The following 13 crystals of space group P4mm were calculated with WC in SIESTA, and the table gives their volume per atom and density of states near the Fermi level.

\begin{tabular}{lrr}
\hline
crystal & volume per atom (Å³) & DOS within 0.2 eV of the Fermi level (states/eV per atom) \\
\hline
Ni2Pt2SiGe & 13.18 & 0.1 \\
ReMoO6 & 13.51 & 0.2 \\
Ni2Pd2SiGe & 13.01 & 0.2 \\
BaTiSe3 & 25.15 & 0.3 \\
LiGa3Hg3Bi & 20.62 & 0.3 \\
TaCuRhRu & 14.08 & 0.4 \\
Al3FeNi3Cu & 11.51 & 0.5 \\
Cu3S2 & 14.70 & 0.6 \\
TaAlRhRu & 14.52 & 0.6 \\
Al3FeNi3Ag & 12.23 & 0.6 \\
TiTaRhRu & 14.98 & 0.8 \\
Ti2Al3Co & 14.57 & 0.8 \\
AlNiCuRu & 12.18 & 1.0 \\
\hline
\end{tabular}

The largest volume per atom in the table belongs to BaTiSe3 (25.15 Å³), the smallest to Al3FeNi3Cu (11.51 Å³). No clear dependence of the density of states near the Fermi level on the volume per atom can be read from the table. The 3 crystals that contain titanium have a mean volume per atom of 18.23 Å³. For the others the mean is 13.95 Å³.